**Calculated Young's modulus, transverse speed of sound, Poisson's ratio and lattice parameter a of crystals of space group P-43m that contain antimony**

The following values of Young's modulus, transverse speed of sound, Poisson's ratio and lattice parameter a were calculated for 9 crystals of space group P-43m that contain antimony with MACE-MPA-0+D3(BJ), using MACE 0.3.16.

```
crystal	Young's modulus (GPa)	transverse speed of sound (km/s)	Poisson's ratio	a (Å)
Al4Sb3As	71.61	2.55	0.3136	6.0118
GaIn3Sb4	49.73	1.82	0.3246	6.4240
In4SbP3	62.46	2.16	0.3366	6.0705
Ti4Co4SbAs3	215.10	3.40	0.3151	5.6574
In4Sb3P	46.59	1.78	0.3392	6.3696
Ti4Co4Sb3As	218.08	3.33	0.3103	5.7676
Ga3InSb4	58.85	2.01	0.3095	6.2280
La4Pt4BiSb3	80.77	1.70	0.3618	6.7726
La4Pt4Bi3Sb	90.24	1.76	0.3405	6.8321
```

The transverse speed of sound ranges from 1.70 km/s for La4Pt4BiSb3 to 3.40 km/s for Ti4Co4SbAs3. In most cases, a larger lattice parameter a goes with a lower transverse speed of sound. GaIn3Sb4 and In4Sb3P run against this tendency: GaIn3Sb4 has the larger lattice parameter a (6.4240 Å against 6.3696 Å), yet its transverse speed of sound is higher (1.82 km/s against 1.78 km/s). The 3 crystals that contain arsenic have a mean transverse speed of sound of 3.09 km/s, the others one of 1.87 km/s.